## Transverse speed of sound and bulk modulus for a set of crystals of four elements

We start with a table of 12 crystals of four elements. Its columns show the transverse speed of sound and bulk modulus, each calculated with SevenNet at the SevenNet-0 level.

```
crystal,structure,transverse speed of sound (km/s),bulk modulus (GPa)
K2TiTeO6,Amm2,4.2,113
YTaSi2O8,I-4m2,3.9,198
ZrHfCO,P4/mmm,3.3,268
TaNb5C3N3,P-62m,3.1,273
ZrTi2NiSi4,Pm,3.1,124
K2Si2Ge2O7,P-3m1,2.9,47
Ta3Nb3As2P4,Imm2,2.6,171
Ba3SrCa2O6,P-62m,2.4,74
ScTiBi2O6,R3,2.2,98
ZnCd2TeSe2,Imm2,1.6,43
CsAuC2N2,R-3,1.2,12
Tl2Ag2AsCl,Pmn2_1,0.8,24
```

- There is a tendency here: the higher the transverse speed of sound, the higher the bulk modulus. It does not hold for every pair.
- Not every pair follows this. The bulk modulus of K2TiTeO6 (113 GPa) is lower than that of TaNb5C3N3 (273 GPa), even though K2TiTeO6 has a higher transverse speed of sound, 4.2 km/s against 3.1 km/s.
- The transverse speed of sound ranges from 0.8 km/s for Tl2Ag2AsCl up to 4.2 km/s for K2TiTeO6.
- Among the crystals in the table, 6 contain oxygen. Their mean transverse speed of sound is 3.1 km/s, whereas the mean for the others is 2.1 km/s.